### Calculated volume per atom and density: crystals that contain gallium

Here 15 crystals that contain gallium are listed with volume per atom and density. These values were calculated in SevenNet 0.13.0 with SevenNet-l3i5. The mean atomic mass is not a calculated result. It follows from the formula.

```
crystal    structure  volume per atom (Å³)  mean atomic mass (u)  density (g/cm³)
AlGa3Sb4        Amm2                29.711                  90.4             5.05
AlGa3Sb3P       P3m1                27.331                  79.1             4.80
Ga3Sb2P         Imm2                26.269                  80.6             5.10
Ga3InAs3P         Pm                24.359                  72.5             4.94
AlGa2AsP2       P3m1                21.617                  50.5             3.88
Ga3BAs4          R3m                21.155                  65.0             5.10
Ga2Cd4O7    P6_3/mmc                14.338                  53.9             6.25
La2ScGaO6       C2/m                12.844                  48.8             6.32
Sr2TaGaO6     P4/mbm                12.718                  52.2             6.81
YScGaInN4        R3m                12.364                  46.8             6.29
AlGaAu2O4      P-3m1                12.037                  69.3             9.56
ScAl2GaN4         Cm                11.886                  28.1             3.92
Ga3AlN4         P3m1                11.446                  36.5             5.30
YAl2GaO6         R32                10.646                  30.9             4.81
LuAlGa2O6         R3                10.429                  43.7             6.96
```

Where the volume per atom is larger, the mean atomic mass is usually higher too. One exception is AlGa2AsP2. Its volume per atom of 21.617 Å³ exceeds the 12.037 Å³ of AlGaAu2O4. Its mean atomic mass, 50.5 u, is nevertheless lower than the 69.3 u of AlGaAu2O4.

Calculations of this kind do not show whether all of these crystals can be made. Some of them exist only on paper.